# Computed band gap and lattice parameter a: crystals of space group P-42m that contain sulfur

For 10 crystals of space group P-42m that contain sulfur, band gap and lattice parameter a were calculated with PBEsol in VASP and are tabulated below.

<table>
<tr><th>crystal</th><th>band gap (eV)</th><th>a (Å)</th></tr>
<tr><td>ZnCdCu4Sn2S8</td><td>0.000</td><td>5.4517</td></tr>
<tr><td>Zn4Te2SeS</td><td>0.907</td><td>5.7966</td></tr>
<tr><td>Ag2AuAsS4</td><td>0.000</td><td>5.5389</td></tr>
<tr><td>NaCaYCu2S4</td><td>1.249</td><td>5.8091</td></tr>
<tr><td>Na2CaYCuS4</td><td>1.519</td><td>6.1624</td></tr>
<tr><td>ZrHf2TiS8</td><td>0.606</td><td>6.1200</td></tr>
<tr><td>Cd4Te2SeS</td><td>0.419</td><td>6.2363</td></tr>
<tr><td>ZnGa2S4</td><td>2.064</td><td>5.1541</td></tr>
<tr><td>Hg4Te2SeS</td><td>0.000</td><td>6.2751</td></tr>
<tr><td>CaCdCu4Sn2S8</td><td>0.225</td><td>5.6511</td></tr>
</table>

In the series Zn4Te2SeS 0.907 eV, Cd4Te2SeS 0.419 eV, Hg4Te2SeS 0.000 eV, the band gap decreases with each step down the group. Here the band gap and the lattice parameter a are not clearly related. Crystals that contain cadmium (3 in all) average 0.215 eV in band gap, against 0.906 eV for the remaining ones.